Work function, surface energy and maximum atomic spin moment of films with (100) faces

What this table holds is the work function, surface energy and maximum atomic spin moment of 8 films with (100) faces. None of it is measured: every value comes from LDA calculations run in VASP 6.6.1.

| crystal | crystal structure | film | work function (eV) | surface energy (J/m²) | max. spin moment of an atom (μB) |
|---|---|---|---|---|---|
| TiBrCl(100) | P4/nmm | 8.8 Å | 4.511 | 0.3 | 1.6 |
| FeCoNi(100) | Imm2 | 6.0 Å | 4.759 | 3.0 | 2.7 |
| CrCoAs(100) | P4/nmm | 3.5 Å | 5.001 | 2.0 | 0.0 |
| CoRh(100) | Pmmn | 5.2 Å | 5.009 | 3.1 | 1.7 |
| Ni6Pt(100) | C2/m | 9.9 Å | 5.077 | 2.9 | 0.7 |
| Co3Pd4(100) | C2/m | 10.5 Å | 5.134 | 2.2 | 1.9 |
| TiVO4(100) | Cmmm | 9.6 Å | 6.087 | 1.0 | 0.9 |
| CuRhF8(100) | Imm2 | 6.2 Å | 8.902 | 1.0 | 0.9 |

If you run down the column, CuRhF8(100) has the largest work function at 8.902 eV, and TiBrCl(100) has the smallest at 4.511 eV. Sorting by maximum atomic spin moment leaves the work functions scattered, so for this set there is no clear link between them.